Below are 13 single layers that contain selenium with their band gap, mean nearest-neighbour distance and energy above the bulk, all computed at the rev-vdW-DF2 level using VASP 6.6.1.

| crystal | band gap (eV) | mean nearest-neighbour distance (Å) | energy above the bulk (J/m²) |
|---|---|---|---|
| GaSbTeSe2 | 0.00 | 2.7094 | 0.34 |
| GaTlTeSe | 1.12 | 2.6852 | 0.32 |
| Sn3Se5S | 0.79 | 2.6779 | 0.30 |
| In3Se2S | 1.55 | 2.6155 | 0.26 |
| CdSnSeS | 0.99 | 2.6152 | 0.31 |
| NbSe2 | 0.00 | 2.6079 | 0.44 |
| HfSn2SeS5 | 0.65 | 2.5734 | 0.28 |
| HfTaSe2S2 | 0.00 | 2.5323 | 0.38 |
| NbCrSe4 | 0.00 | 2.5162 | 0.39 |
| Pt4Se7S | 1.33 | 2.4831 | 0.41 |
| Pd2TeSe3 | 1.29 | 2.4730 | 0.51 |
| Cr2TeSe | 0.00 | 2.4728 | 0.39 |
| Fe2TeSe | 0.00 | 2.4323 | 0.44 |

Across the table, mean nearest-neighbour distance and energy above the bulk mostly move in opposite directions, a larger mean nearest-neighbour distance usually meaning a lower energy above the bulk. GaSbTeSe2 runs against this trend: its mean nearest-neighbour distance is larger than that of HfSn2SeS5 (2.7094 Å against 2.5734 Å), yet its energy above the bulk, at 0.34 J/m², is higher than the 0.28 J/m² of HfSn2SeS5. In this set, the energy above the bulk is highest for Pd2TeSe3 (0.51 J/m²) and lowest for In3Se2S (0.26 J/m²). For In3Se2S and NbSe2, the mean nearest-neighbour distance barely differs (2.6155 Å, 2.6079 Å), while the energy above the bulk does (0.26 J/m², 0.44 J/m²).